A table of bulk modulus, transverse speed of sound and density for crystals that contain silicon

We start with a table of 14 crystals that contain silicon. Its columns show the bulk modulus, transverse speed of sound and density, each calculated with UPET at the PET-OMat-S level.

| crystal | structure | bulk modulus (GPa) | transverse speed of sound (km/s) | density (g/cm³) |
|---|---|---|---|---|
| TiMoSi2 | P-6m2 | 159.5 | 3.76 | 5.535 |
| In2CdSiAs4 | I-42m | 53.5 | 2.33 | 5.110 |
| Ti2NiRuSi2 | R-3m | 142.8 | 2.75 | 5.552 |
| TaIrSi | half-Heusler | 205.3 | 2.43 | 12.639 |
| TiNiSi | P-62m | 165.8 | 3.93 | 5.657 |
| Si5Sn3 | P-43m | 60.6 | 3.08 | 3.996 |
| Pt2Ir2SiGe3 | Pm | 165.6 | 2.34 | 13.191 |
| LaOs3Si2 | P6/mmm | 202.6 | 2.45 | 12.402 |
| W2MoSi6 | I4/mmm | 211.4 | 4.34 | 8.550 |
| MoSiC2 | P3m1 | 208.7 | 3.40 | 5.309 |
| Li4SiGeSe6 | Cm | 28.7 | 1.99 | 3.466 |
| Mg4SiGe3N8 | P1 | 149.8 | 4.74 | 4.016 |
| HfTi3Si4Ge4 | C2 | 121.3 | 3.67 | 6.393 |
| MgAg2SiS4 | Pmn2_1 | 55.2 | 2.21 | 3.726 |

There is a tendency here: the higher the density, the higher the bulk modulus. It does not hold for every pair. Compare Pt2Ir2SiGe3 with MoSiC2. Although Pt2Ir2SiGe3 has the higher density of the two (13.191 g/cm³ and 5.309 g/cm³), its bulk modulus of 165.6 GPa is lower than the 208.7 GPa of MoSiC2. The highest density in this table is that of Pt2Ir2SiGe3, 13.191 g/cm³, while the lowest is that of Li4SiGeSe6, 3.466 g/cm³.